### Point defects in crystals that contain tantalum: maximum shift of a host atom, defect formation energy and outward shift of the neighbours

For 15 point defects in crystals that contain tantalum, the maximum shift of a host atom, defect formation energy and outward shift of the neighbours were computed at the PBEsol level with VASP 6.6.1. The table gives the results.

\begin{tabular}{lrrrrr}
\hline
crystal & crystal structure & defect & max. shift of a host atom (Å) & defect formation energy (eV) & mean outward shift of neighbours (Å) \\
\hline
TaNb3AsP3 & Pmm2 & Nb vacancy (next to 4 As and 2 P), cell of 31 atoms & 0.095 & 3.93 & -0.1 \\
Ba4Ta2O9 & P6\_3/m & Ba vacancy (site 3 of 3), cell of 29 atoms & 1.273 & 8.54 & -0.1 \\
TaAl6W & P4/mmm & Ta vacancy, cell of 31 atoms & 0.130 & 1.80 & 0.0 \\
TiTa2N3 & I4/mmm & Ti-on-Ta antisite, cell of 30 atoms & 0.052 & -1.92 & 0.0 \\
TaSnS2 & P6\_3/mmc & Ta vacancy, cell of 31 atoms & 0.120 & 5.03 & 0.0 \\
Ta3Al5 & P4/mmm & Ta vacancy (site 1 of 3), cell of 31 atoms & 0.070 & 2.17 & 0.0 \\
TaNbTe8 & P422 & Ta-on-Nb antisite, cell of 40 atoms & 0.057 & 0.40 & 0.0 \\
Ti3TaSi4 & Pmmm & Ta-on-Si antisite (site 1 of 2), cell of 32 atoms & 0.113 & 1.11 & 0.0 \\
TiTa2NbAl12 & Pmmm & Ta-on-Al antisite (site 2 of 6), cell of 32 atoms & 0.056 & 1.02 & 0.0 \\
HfTa2NbC4 & P2/m & Ta vacancy (site 2 of 2), cell of 31 atoms & 0.085 & 5.82 & 0.0 \\
TaWN2 & Imm2 & Ta vacancy, cell of 31 atoms & 0.087 & 0.22 & 0.0 \\
TiTa2NbC4 & P2/m & Ti vacancy, cell of 31 atoms & 0.105 & 5.95 & 0.0 \\
Ta3NbC4 & Pmmm & C vacancy (site 1 of 3), cell of 31 atoms & 0.070 & 0.59 & 0.1 \\
TaVBe2B2 & P-6m2 & Ta-on-Be antisite, cell of 24 atoms & 0.330 & 6.91 & 0.1 \\
K3TaNb2O9 & Amm2 & O vacancy (site 4 of 5), cell of 29 atoms & 0.251 & 5.38 & 0.2 \\
\hline
\end{tabular}

The maximum shift of a host atom is largest for the Ba vacancy in Ba4Ta2O9 at 1.273 Å and smallest for the Ti-on-Ta antisite in TiTa2N3 at 0.052 Å. The table shows a tendency for the defect formation energy to rise along with the maximum shift of a host atom. An exception appears between the Ta vacancy in TaAl6W (maximum shift of a host atom 0.130 Å, defect formation energy 1.80 eV) and the Ta vacancy in HfTa2NbC4 (maximum shift of a host atom 0.085 Å, defect formation energy 5.82 eV). The maximum shift of a host atom is larger for the Ta vacancy in TaAl6W, but its defect formation energy is lower.

Energies below refer to neutral defects, with atoms added or removed by exchange with the pure elements.